The table below lists the effective electron mass and effective hole mass of 10 crystals that contain oxygen, all calculated with WC in SIESTA. The calculations were done on structures relaxed beforehand with a separate method, PBEsol.

```
crystal      structure  electron mass (mₑ)  hole mass (mₑ)
TaNb3O10            P1                 1.3             4.1
LaAl2FeO6        I-42m                 2.0             0.9
NaLiTaNbO6          R3                 1.0             2.5
YAlO3             Imma                 0.8             1.0
AlInO3             R3c                 0.3             2.8
Si2N2O          Cmc2_1                 0.5             2.1
YNbO4             P2/c                 1.9             1.7
Li16Ta2As8O        R-3                 0.5             0.9
Sr2ScNbO6       P4/mmm                 0.4             1.4
MgZn4O5          I-4m2                 0.2             0.6
```

Sorting the crystals by effective hole mass leaves the effective electron mass scattered, so within this table the two are not clearly related. Of all the crystals in the table, TaNb3O10 has the largest effective hole mass, 4.1 mₑ, and MgZn4O5 the smallest, 0.6 mₑ.